Crystals of space group C2 that contain oxygen: minimum direct gaps

The entries in the table are the minimum direct gaps of 13 crystals of space group C2 that contain oxygen, computed with PBE0@PBE in GPAW 26.7.0. The geometries entering these calculations come from an earlier relaxation with PBE. No calculation enters the mean atomic mass. It follows from the formula of each crystal.

```json
[
  {"crystal": "Si2CO6", "minimum direct gap (eV)": 8.88, "mean atomic mass (u)": 18},
  {"crystal": "Al3As2PO12", "minimum direct gap (eV)": 6.91, "mean atomic mass (u)": 25},
  {"crystal": "Si2SnCO8", "minimum direct gap (eV)": 5.53, "mean atomic mass (u)": 26},
  {"crystal": "Li4NbSbO6", "minimum direct gap (eV)": 4.38, "mean atomic mass (u)": 28},
  {"crystal": "Al3SbAs2O12", "minimum direct gap (eV)": 5.83, "mean atomic mass (u)": 30},
  {"crystal": "Al3BiAs2O12", "minimum direct gap (eV)": 4.26, "mean atomic mass (u)": 35},
  {"crystal": "SnSiO4", "minimum direct gap (eV)": 5.44, "mean atomic mass (u)": 35},
  {"crystal": "Li2HfMoO6", "minimum direct gap (eV)": 5.25, "mean atomic mass (u)": 38},
  {"crystal": "In2AsPO8", "minimum direct gap (eV)": 4.82, "mean atomic mass (u)": 39},
  {"crystal": "LuYSi2O7", "minimum direct gap (eV)": 7.41, "mean atomic mass (u)": 39},
  {"crystal": "Sb2AsPO8", "minimum direct gap (eV)": 5.64, "mean atomic mass (u)": 40},
  {"crystal": "Ca2WMoO8", "minimum direct gap (eV)": 5.83, "mean atomic mass (u)": 41},
  {"crystal": "Bi2AsPO8", "minimum direct gap (eV)": 5.56, "mean atomic mass (u)": 54}
]
```

For these crystals, the minimum direct gap and the mean atomic mass appear to be unrelated. Taking the 4 crystals that contain silicon as one group and the rest as another, the mean minimum direct gap comes to 6.82 eV and 5.39 eV. The largest minimum direct gap in the table belongs to Si2CO6 (8.88 eV), the smallest to Al3BiAs2O12 (4.26 eV). In minimum direct gap, Si2SnCO8 and Bi2AsPO8 hardly differ (5.53 eV against 5.56 eV). In mean atomic mass, however, they are well apart, at 26 u and 54 u.